### Calculated band gaps for crystals that contain silicon

What follows is a table of 9 crystals that contain silicon. The band gaps in it were calculated at the r2SCAN0 level with the unnamed plane-wave code. The crystal structures were relaxed beforehand with PBE, not with the method used for these values. The mean atomic mass is listed for reference. It is fixed by the composition, not computed.

| crystal | mean atomic mass (u) | band gap (eV) |
|---|---|---|
| In4SiGe3O14 (R-3m) | 42 | 3.882 |
| Si2GeN4 (Pm) | 26 | 6.088 |
| Si3SnO8 (P2/m) | 28 | 5.906 |
| Ce2SiSnO8 (I-4m2) | 46 | 3.932 |
| In4Si3GeO14 (R-3m) | 38 | 4.340 |
| In2SiGeO7 (Imma) | 40 | 4.090 |
| CoSi (P2_13) | 44 | 0.000 |
| Si3GeO8 (P2/m) | 24 | 6.851 |
| SiGe5N8 (Pm) | 36 | 4.820 |

In this set, Si3GeO8 has the largest band gap, 6.851 eV, and CoSi the smallest, 0.000 eV. As a rough rule, crystals with a larger band gap here tend to have a lower mean atomic mass, though not in every case. Compare Ce2SiSnO8 with In4SiGe3O14. Although Ce2SiSnO8 has the larger band gap, 3.932 eV against 3.882 eV, its mean atomic mass of 46 u is higher than that of In4SiGe3O14, 42 u. The 6 crystals that contain germanium have a mean band gap of 5.012 eV, and the rest have a mean of 3.279 eV. These numbers do not show which of the crystals can be made. Some of them have so far only been described on paper.